For 8 lead-doped crystals that contain nitrogen, substitution energy and change in volume per atom were calculated with r2SCAN, using the unnamed plane-wave code. The results are tabulated below.

| crystal | crystal structure | defect | substitution energy (eV) | change in volume (%) |
|---|---|---|---|---|
| Zr2HfTiN4 | P2/m | Pb-doped, cell of 32 atoms | 7.56 | 3.1 |
| TiNb3N4 | Imm2 | Pb-doped, cell of 32 atoms | 7.55 | 3.3 |
| Al2Ga4P5N | C2 | Pb-doped, cell of 36 atoms | 3.03 | 2.6 |
| Sc3In2N5 | C2/m | Pb-doped, cell of 30 atoms | 2.82 | 2.0 |
| InAlN2 | I-42d | Pb-doped, cell of 32 atoms | 2.48 | 1.5 |
| Y3In2N5 | R-3m | Pb-doped, cell of 30 atoms | 2.38 | 1.9 |
| Y3InN4 | I4/mmm | Pb-doped, cell of 32 atoms | 1.56 | 1.5 |
| In5P3N2 | R3m | Pb-doped, cell of 30 atoms | 1.35 | 1.3 |

As a rule, the substitution energy is higher in crystals whose change in volume per atom is larger. Pb-doped TiNb3N4 and Pb-doped Zr2HfTiN4 go against this tendency. Pb-doped TiNb3N4 has the larger change in volume per atom (3.3 % against 3.1 %), yet its substitution energy is lower: 7.55 eV against 7.56 eV. Mean substitution energy: 2.12 eV for the 5 crystals that contain indium, 6.05 eV for the rest.

The defect energies are for neutral defects, with atoms exchanged with the pure elements.